SCAN calculations in GPAW 26.7.0 gave the minimum direct gaps listed here for 9 crystals that contain gallium. The geometries come from an earlier relaxation with PBE. The column of mean atomic mass is taken from the formula alone.

<table>
<tr><th>crystal</th><th>structure</th><th>mean atomic mass (u)</th><th>minimum direct gap (eV)</th></tr>
<tr><td>GaInAsP</td><td>P3m1</td><td>73</td><td>0.4</td></tr>
<tr><td>Sc2AlGaSe6</td><td>R3</td><td>66</td><td>1.6</td></tr>
<tr><td>GaIn2P3</td><td>P3m1</td><td>65</td><td>0.7</td></tr>
<tr><td>GaAlAs2</td><td>P-4m2</td><td>62</td><td>1.2</td></tr>
<tr><td>LaGaO3</td><td>cubic perovskite</td><td>51</td><td>4.1</td></tr>
<tr><td>AlGa2AsP2</td><td>P3m1</td><td>51</td><td>1.5</td></tr>
<tr><td>GaAlP2</td><td>P-4m2</td><td>40</td><td>1.9</td></tr>
<tr><td>GaAlP2</td><td>P3m1</td><td>40</td><td>1.9</td></tr>
<tr><td>LaGa3B4O12</td><td>R32</td><td>29</td><td>4.9</td></tr>
</table>

At the extremes of minimum direct gap stand LaGa3B4O12 with 4.9 eV and GaInAsP with 0.4 eV. The minimum direct gap mostly falls as the mean atomic mass rises: a higher mean atomic mass tends to come with a smaller minimum direct gap. Sc2AlGaSe6 goes against this: its mean atomic mass is higher than that of GaAlAs2 (66 u against 62 u), yet its minimum direct gap is larger (1.6 eV against 1.2 eV). For the 5 crystals that contain phosphorus, the minimum direct gap averages 1.3 eV. For the others it averages 3.0 eV.